The table below lists the density and volume per atom of 9 crystals of space group Cm, which I calculated with PET-OMat-S in UPET 0.3.1. I derived the mean atomic mass from each formula. It is not an output of the calculations.

```
crystal       density (g/cm³)  volume per atom (Å³)  mean atomic mass (u)
Si8GeSn6C                 4.4                24.272                 63.85
Al2InB3Sb6                5.2                24.967                 77.65
Si7GeSn2                  3.6                23.344                 50.66
Al3Ga2InAs5P              4.3                24.058                 61.73
Si2Ge3Pb                  5.3                25.172                 80.21
Si2Ge9Sn                  4.7                24.184                 69.05
Al2GaB3N6                 3.9                 8.485                 20.01
Zn2Cd6Se5S3               5.0                26.891                 81.02
Si3Ge4Sn                  4.3                23.802                 61.69
```

The density ranges from 3.6 g/cm³ for Si7GeSn2 to 5.3 g/cm³ for Si2Ge3Pb. In general, a higher density goes with a higher mean atomic mass in this set, with some exceptions. I find that Al2InB3Sb6 and Zn2Cd6Se5S3 break the tendency. Al2InB3Sb6 has the higher density (5.2 g/cm³ to 5.0 g/cm³), while its mean atomic mass, 77.65 u, is lower than that of Zn2Cd6Se5S3, 81.02 u. Zn2Cd6Se5S3 is the less dense of the two even though its atoms are heavier. The reason is its volume per atom, which is 26.891 Å³ for Zn2Cd6Se5S3 and 24.967 Å³ for Al2InB3Sb6.